For 13 crystals that contain arsenic, formation energy, Debye temperature and Young's modulus were calculated with PET-OMat-S using UPET. The results are tabulated below. The mean atomic mass is derived from the formula rather than computed.

| crystal | formation energy (eV/atom) | elastic Debye temperature (K) | mean atomic mass (u) | Young's modulus (GPa) |
|---|---|---|---|---|
| Ga3AsP2 (Imm2) | -0.387 | 379.49 | 57.7 | 111.94 |
| Nb2W2As3P5 (Cm) | -0.398 | 450.29 | 77.8 | 231.49 |
| NbVAsP (Imm2) | -0.676 | 486.87 | 62.4 | 225.39 |
| ScAlAs2 (P4/mmm) | -0.699 | 371.78 | 55.4 | 108.57 |
| In2B3Sb3As2 (Cm) | 0.227 | 230.33 | 77.7 | 58.46 |
| LaYRh2As2 (Imm2) | -1.086 | 209.19 | 97.2 | 62.90 |
| CuAg2HgAs2S6 (P1) | -0.112 | 197.85 | 68.5 | 37.29 |
| Na2NiAs2 (Cmcm) | -0.353 | 240.22 | 50.9 | 40.98 |
| AlGaIn2Sb3As (Cm) | -0.162 | 226.82 | 95.8 | 60.12 |
| MnAs4 (P-1) | -0.089 | 380.35 | 70.9 | 146.02 |
| AlB3Bi2As2 (Cm) | 0.459 | 321.11 | 78.4 | 113.79 |
| AlInAs2 (Pmn2_1) | -0.346 | 290.22 | 72.9 | 79.20 |
| Mg2AsP7 (P1) | -0.305 | 404.27 | 34.0 | 77.71 |

The Debye temperature ranges from 197.85 K for CuAg2HgAs2S6 to 486.87 K for NbVAsP. The Young's modulus and the Debye temperature largely follow each other: a higher Young's modulus usually comes with a higher Debye temperature. The trend does not hold for AlB3Bi2As2 and Mg2AsP7. With 113.79 GPa against 77.71 GPa, the Young's modulus of AlB3Bi2As2 is higher, while its Debye temperature, 321.11 K against 404.27 K, is lower. LaYRh2As2 is a further exception: its Young's modulus is higher than that of Na2NiAs2 (62.90 GPa against 40.98 GPa), yet its Debye temperature is lower (209.19 K against 240.22 K). Averaged over the 4 crystals that contain phosphorus, the Debye temperature is 430.23 K. For the rest it is 274.21 K.